r2SCAN calculations in VASP 6.6.1 supplied the change in volume per atom and distance to the site's neighbours of the 15 point defects in crystals that contain zinc in the following table.

| crystal | crystal structure | defect | change in volume (%) | mean distance to neighbours (Å) |
|---|---|---|---|---|
| HgZnTe2 | R3m | Sb-doped, cell of 28 atoms | 3.73 | 3.00 |
| Zn4CdSe5 | R3m | I-doped, cell of 30 atoms | 2.88 | 2.94 |
| ZnS | zinc blende | Br-doped, cell of 32 atoms | 3.44 | 2.67 |
| ZnSnSb2 | I-42d | Au-doped, cell of 32 atoms | 0.19 | 2.66 |
| Zn6Te3SeS2 | P3m1 | 5.56% Ga | 1.11 | 2.65 |
| Zn3Ni3Au2 | P-4m2 | 12.5% Li | −1.15 | 2.63 |
| Zn2SeS | P3m1 | 25% Sb | 2.19 | 2.62 |
| NaZn4As3 | R-3m | 25% Li | −2.69 | 2.54 |
| Zn3CdTe2S2 | Cmm2 | 25% As | −3.51 | 2.46 |
| MgZn5O6 | R3 | 16.7% Cl | 12.70 | 2.45 |
| ZnAl2S4 | I-4 | 10% Ge | 1.08 | 2.41 |
| BaZn2O3 | Immm | 25% In | 7.30 | 2.21 |
| ZnIn4CdO8 | F-43m | N-doped, cell of 28 atoms | 0.48 | 2.21 |
| Mg2Zn2CdO5 | Cm | 16.7% Y | 3.69 | 2.14 |
| MgZn4O5 | R3m | 8.33% Ga | 0.81 | 1.89 |

No clear relation between the change in volume per atom and the distance to the site's neighbours appears in this table. Averaged over the 3 crystals that contain magnesium, the change in volume per atom is 5.73 %, against 1.25 % for the others. MgZn5O6 with 16.7% Cl shows the largest change in volume per atom in the table (12.70 %), Zn3CdTe2S2 with 25% As the smallest (−3.51 %).